The table lists the longitudinal speed of sound, minimum optical phonon frequency and elastic constant C44 of 13 crystals of four elements, calculated with Stillinger-Weber in LAMMPS. Mean atomic mass follows from the formula alone and is not a result of the calculations.

| crystal | structure | longitudinal speed of sound (km/s) | min. optical phonon at Γ (cm⁻¹) | C44 (GPa) | mean atomic mass (u) |
|---|---|---|---|---|---|
| Zn4TeSe2S | P-42m | 4.849 | 105.0 | 40.6 | 72 |
| Cd2HgSeS2 | I-4m2 | 4.117 | 77.1 | 36.8 | 95 |
| ZnHgTeS | P-4m2 | 3.814 | 46.1 | 28.0 | 106 |
| Cd6TeSe4S | P3m1 | 4.007 | 32.7 | 27.6 | 96 |
| Zn2Cd5Se6S | R3m | 4.264 | 29.4 | 26.8 | 86 |
| Zn3Hg3Se2S4 | P3m1 | 4.162 | 28.9 | 24.1 | 90 |
| Zn6CdTe5Se2 | R3m | 4.047 | 26.7 | 23.5 | 93 |
| ZnCd4Te3S2 | R3m | 3.852 | 34.1 | 23.2 | 96 |
| Hg6TeSeS4 | P3m1 | 3.291 | 22.9 | 18.7 | 128 |
| Cd4HgTe4Se | R3m | 3.365 | 27.7 | 18.3 | 124 |
| Hg5TeSeS3 | R3m | 3.221 | 26.6 | 18.1 | 131 |
| Hg4Te2SeS | R3m | 2.945 | 28.4 | 15.2 | 146 |
| Hg6Te3Se2S | P3m1 | 2.927 | 20.1 | 15.1 | 148 |

The minimum optical phonon frequency ranges from 20.1 cm⁻¹ for Hg6Te3Se2S to 105.0 cm⁻¹ for Zn4TeSe2S. Most crystals with a higher elastic constant C44 also have a higher minimum optical phonon frequency, with some exceptions.

Compare Hg6TeSeS4 and Hg4Te2SeS. With 18.7 GPa, the elastic constant C44 of Hg6TeSeS4 is higher than the 15.2 GPa of Hg4Te2SeS, yet its minimum optical phonon frequency, 22.9 cm⁻¹, is lower than 28.4 cm⁻¹. Zn2Cd5Se6S and ZnCd4Te3S2 also run against the trend. The elastic constant C44 of Zn2Cd5Se6S is higher (26.8 GPa against 23.2 GPa), but the minimum optical phonon frequency of Zn2Cd5Se6S, 29.4 cm⁻¹, is lower than the 34.1 cm⁻¹ found for ZnCd4Te3S2.